The volume per atom and density given here for 12 crystals that contain arsenic are calculated values, obtained with PBEsol in the unnamed code.

| crystal | volume per atom (Å³) | density (g/cm³) |
|---|---|---|
| Ga4In4Bi4SbAs3 (R3m) | 30.885 | 6.454 |
| GaIn3Sb2As2 (P-4m2) | 29.864 | 5.613 |
| AlGa2InSb3As (Cm) | 28.511 | 5.252 |
| MgSnAs2 (R3m) | 27.526 | 4.417 |
| GaIn2As3 (Imm2) | 26.236 | 5.529 |
| Ga4BiSbAs2 (Pmm2) | 26.227 | 6.011 |
| NaScBi2As2 (Pmm2) | 25.106 | 7.008 |
| AlGa3In2As6 (C222) | 24.421 | 5.186 |
| GaIn2AsP2 (Cc) | 24.322 | 4.964 |
| Al3InAs4 (I-42m) | 24.014 | 4.282 |
| Al3InAs2P2 (C2) | 22.727 | 3.722 |
| Mg2Si2As3P (C2) | 22.610 | 3.310 |

Among the crystals listed, NaScBi2As2 has the highest density, at 7.008 g/cm³, and Mg2Si2As3P the lowest, at 3.310 g/cm³. In most cases, the density is higher where the volume per atom is larger. The tendency is not followed by AlGa2InSb3As and NaScBi2As2. Although the volume per atom of AlGa2InSb3As is larger (28.511 Å³ against 25.106 Å³), its density is lower than that of NaScBi2As2 (5.252 g/cm³ against 7.008 g/cm³). Likewise, MgSnAs2 is found to have a larger volume per atom than Ga4BiSbAs2, 27.526 Å³ as opposed to 26.227 Å³, while its density is nevertheless lower, with 4.417 g/cm³ for MgSnAs2 and 6.011 g/cm³ for Ga4BiSbAs2. The density of a crystal equals its mean atomic mass divided by its volume per atom. If these are given in u and Å³, multiplication by 1.6605 converts the result to g/cm³. The 3 crystals that contain bismuth have a mean density of 6.491 g/cm³, against 4.697 g/cm³ for the remaining ones.